Calculated density and volume per atom of crystals that contain aluminium

For 8 crystals that contain aluminium, the density and volume per atom were calculated with r2SCAN. The calculations were performed with GPAW, and the results are collected in the table.

```
crystal      structure  density (g/cm³)  volume per atom (Å³)
Al2CoRh         P4/mmm             7.21                12.428
TaAlFe2        Heusler            10.42                12.736
AlCo4Si3Ge4      I-42m             6.40                13.782
MgAlMo4           C2/m             7.44                16.177
ZrAlPd2        Heusler             8.27                16.612
Ti2TaAl6          C222             4.86                16.645
Al3InSbP3         Pmm2             3.58                23.807
AlIn2As2P        I-4m2             4.74                25.565
```

Where the volume per atom is larger, the density is mostly lower. Counter to this tendency, the density of ZrAlPd2 (8.27 g/cm³) is higher than that of Al2CoRh (7.21 g/cm³), even though the volume per atom of ZrAlPd2 is larger (16.612 Å³ vs 12.428 Å³). Although ZrAlPd2 has the larger volume per atom, it is the denser of the two, because its atoms are heavier on average (82.76 u against 53.95 u for Al2CoRh). The volume per atom of ZrAlPd2 is 16.612 Å³, close to the 16.645 Å³ of Ti2TaAl6, whereas the density is 8.27 g/cm³ for ZrAlPd2 and 4.86 g/cm³ for Ti2TaAl6. The density is highest for TaAlFe2 (10.42 g/cm³) and lowest for Al3InSbP3 (3.58 g/cm³).